The calculations used r2SCAN+rVV10 as implemented in VASP 6.6.1. They were carried out for 8 crystals of space group I4mm that contain oxygen. The table gives the resulting effective electron mass, formation energy and band gap.

| crystal | electron mass (mₑ) | formation energy (eV/atom) | band gap (eV) |
|---|---|---|---|
| SnPb3O4 | 0.3 | -1.41 | 0.96 |
| MgCdPb2O4 | 0.4 | -1.45 | 0.56 |
| Mg5CdPb6O12 | 0.4 | -1.75 | 1.56 |
| SrPb3O4 | 0.4 | -1.67 | 2.16 |
| ZrWO5 | 0.5 | -2.73 | 1.82 |
| HfWO5 | 0.5 | -2.78 | 1.95 |
| Sr3PbO4 | 0.7 | -2.43 | 2.59 |
| WSnO5 | 1.3 | -1.86 | 2.57 |

WSnO5 has the largest effective electron mass of the table, 1.3 mₑ. SnPb3O4 has the smallest, 0.3 mₑ. Where the effective electron mass is larger, the band gap is mostly larger too. An exception appears with ZrWO5 and SrPb3O4. With 0.5 mₑ, ZrWO5 has the larger effective electron mass, while SrPb3O4 has 0.4 mₑ. The band gap of ZrWO5, 1.82 eV, is smaller than the 2.16 eV of SrPb3O4. Split the table into the 5 crystals that contain lead and the others. The mean effective electron mass is 0.4 mₑ in the first group. It is 0.8 mₑ in the second.